The table below lists the mean nearest-neighbour distance, minimum direct gap and ionisation energy of 14 films with (110) faces that contain oxygen, which I calculated with PBE in the unnamed code.

\begin{tabular}{lrrrrr}
\hline
crystal & crystal structure & film & mean nearest-neighbour distance (Å) & minimum direct gap (eV) & ionisation energy (eV) \\
\hline
Ba2ZnMoO6(110) & Fm-3m & 11.6 Å & 2.099 & 1.97 & 5.45 \\
SnO2(110) & rutile & 10.2 Å & 2.047 & 0.75 & 7.25 \\
MgO(110) & rock salt & 9.0 Å & 2.047 & 2.03 & 4.67 \\
HfO2(110) & P4\_2/mnm & 6.9 Å & 2.000 & 3.97 & 7.44 \\
Mg2As2O7(110) & C2/m & 10.4 Å & 1.765 & 3.33 & 7.63 \\
Ga2Ag2S3O(110) & – & 8 Å, O at the surface & 2.168 & 1.26 & 5.59 \\
LuVO4(110) & I4\_1/amd & 5.0 Å & 1.800 & 3.02 & 7.60 \\
HfSiO4(110) & I4\_1/amd & 7.0 Å & 1.731 & 4.21 & 7.82 \\
MgZnCd2S2O2(110) & Amm2 & 3.5 Å & 2.033 & 2.33 & 5.83 \\
NaLaO2(110) & I4\_1/amd & 10.2 Å & 2.301 & 1.92 & 3.53 \\
TiO2(110) & C2/m & 10.7 Å & 1.831 & 2.83 & 7.28 \\
MgZn2O3(110) & Cmc2\_1 & 9.7 Å & 1.935 & 1.88 & 5.70 \\
HfSnO4(110) & I4\_1/amd & 9.6 Å & 2.000 & 1.96 & 7.15 \\
CaO(110) & rock salt & 3.4 Å & 2.159 & 2.32 & 3.83 \\
\hline
\end{tabular}

In this set, the minimum direct gap is largest for HfSiO4(110) and smallest for SnO2(110). In general, the minimum direct gap is smaller where the mean nearest-neighbour distance is larger, though not in every case. This does not hold for CaO(110) and MgZn2O3(110). Although the mean nearest-neighbour distance of CaO(110) is larger (2.159 Å compared with 1.935 Å), its minimum direct gap of 2.32 eV is larger than the 1.88 eV of MgZn2O3(110). The comparison of NaLaO2(110) with SnO2(110) gives another exception. The mean nearest-neighbour distance of NaLaO2(110), 2.301 Å, is larger than the 2.047 Å of SnO2(110), whereas the minimum direct gap of NaLaO2(110), 1.92 eV, is larger than the 0.75 eV of SnO2(110). Separating the 3 crystals that contain hafnium from the rest gives mean minimum direct gaps of 3.38 eV and 2.15 eV, respectively.